Computed band gap, density of states near the Fermi level and volume per atom of selected crystals that contain oxygen

The calculations used MS-B86bl as implemented in VASP. They were carried out for 12 crystals that contain oxygen. The table gives the resulting band gap, density of states near the Fermi level and volume per atom. The mean atomic mass was taken from the formula. The calculations do not affect it.

```
crystal                    band gap (eV)  mean atomic mass (u)  DOS within 0.2 eV of the Fermi level (states/eV per atom)  volume per atom (Å³)
Pr2TeO2 (P-3m1)                      0.0                 88.28                                                      1.912                  21.2
Pr2SeO2 (P-3m1)                      0.0                 78.56                                                      1.668                  19.5
Ba2IrO4 (I4/mmm)                     0.0                 75.84                                                      0.542                  15.6
RuO2 (rutile)                        0.0                 44.36                                                      0.492                  10.6
IrO2 (rutile)                        0.0                 74.74                                                      0.487                  10.8
V2O3 (R-3c)                          0.0                 29.98                                                      0.352                  10.3
BaRuO3 (cubic perovskite)            0.0                 57.28                                                      0.319                  13.2
BaNbO3 (cubic perovskite)            0.0                 55.65                                                      0.252                  13.9
BaPbO3 (cubic perovskite)            0.0                 78.51                                                      0.246                  16.4
Ca2CuO3 (Immm)                       0.0                 31.95                                                      0.118                  13.0
Sr2CuO3 (Immm)                       0.0                 47.80                                                      0.118                  15.0
Ba2CuO3 (Immm)                       0.0                 64.37                                                      0.117                  17.4
```

Crystals with a larger volume per atom mostly have a higher mean atomic mass as well. An exception appears with Sr2CuO3 and IrO2. With 15.0 Å³, Sr2CuO3 has the larger volume per atom, while IrO2 has 10.8 Å³. The mean atomic mass of Sr2CuO3, 47.80 u, is lower than the 74.74 u of IrO2. No crystal in the table exceeds the volume per atom of Pr2TeO2, which is 21.2 Å³. None falls below that of V2O3, which is 10.3 Å³. RuO2 and IrO2 are close in volume per atom, with 10.6 Å³ and 10.8 Å³. They are far apart in mean atomic mass, with 44.36 u and 74.74 u.